### Crystals that contain phosphorus: elastic constant C11 and band gap

Below are the elastic constant C11 and band gap of 6 crystals that contain phosphorus. All values come from PBEsol calculations run in Quantum ESPRESSO.

| crystal | C11 (GPa) | band gap (eV) |
|---|---|---|
| Ba2PCl (R-3m) | 60.06 | 1.046 |
| ScPdP (half-Heusler) | 164.95 | 0.616 |
| GaBP2 (P-4m2) | 234.77 | 0.219 |
| AlB2P3 (I-4m2) | 271.16 | 0.439 |
| TiP (rock salt) | 362.67 | 0.000 |
| B2PN (P3m1) | 463.48 | 0.000 |

Averaged over the 3 crystals that contain boron, the band gap is 0.219 eV, compared with 0.554 eV for all others. Looking across the table, band gap tends to fall as elastic constant C11 rises, although the trend is not strict. Against this trend, AlB2P3 has a higher elastic constant C11 than GaBP2 (271.16 GPa and 234.77 GPa), but its band gap of 0.439 eV is larger than the 0.219 eV of GaBP2. Measured band gaps are usually larger than those calculated with PBEsol.